Computed work function and net spin moment per atom of selected films that contain manganese

Listed below are the work function and net spin moment per atom of 15 films that contain manganese. All values were obtained from PBE calculations in SIESTA. Prior to these calculations, the crystal structures were relaxed with PBEsol.

| crystal | crystal structure | film | work function (eV) | net moment per atom (μB) |
|---|---|---|---|---|
| MnCoS2(10-10) | P-3m1 | 8.5 Å | 4.890 | 0.56 |
| MgMnGe(001) | – | 13 Å, Mg at the surface | 3.022 | 0.67 |
| MnAlGe(001) | P4/nmm | 5.8 Å | 4.507 | 0.78 |
| CaMn2P2(11-20) | P-3m1 | 7.5 Å | 3.302 | 0.87 |
| LiMnAs(100) | P4/nmm | 5.7 Å | 3.169 | 0.89 |
| MnCu2Sn(100) | Ama2 | 4.3 Å | 4.212 | 0.96 |
| Mn2ZnAl(110) | P4/mmm | 5.7 Å | 4.046 | 1.45 |
| MnAs(100) | Pnma | 5.4 Å | 4.551 | 1.46 |
| MnSb(11-20) | – | 8 Å, Mn at the surface | 4.119 | 1.62 |
| MnZn(110) | CsCl type | 6.2 Å | 4.434 | 1.67 |
| MnFeNi2(100) | I-4m2 | 7.0 Å | 4.304 | 1.85 |
| MnCrTe2(10-10) | P-3m1 | 3.5 Å | 4.247 | 1.97 |
| Mn2AuIr(110) | P4/mmm | 4.0 Å | 4.391 | 2.15 |
| MnFeCo(100) | Fmm2 | 6.8 Å | 3.527 | 2.17 |
| Mn3Sn(0001) | P6_3/mmc | 4.2 Å | 4.207 | 2.18 |

The net spin moment per atom ranges from 0.56 μB for MnCoS2(10-10) to 2.18 μB for Mn3Sn(0001). Within this table, the net spin moment per atom cannot be inferred from the work function. The two show no clear trend. With work function values of 4.212 eV and 4.247 eV, MnCu2Sn(100) and MnCrTe2(10-10) are nearly identical in this respect, yet their net spin moment per atom values, 0.96 μB and 1.97 μB, differ clearly.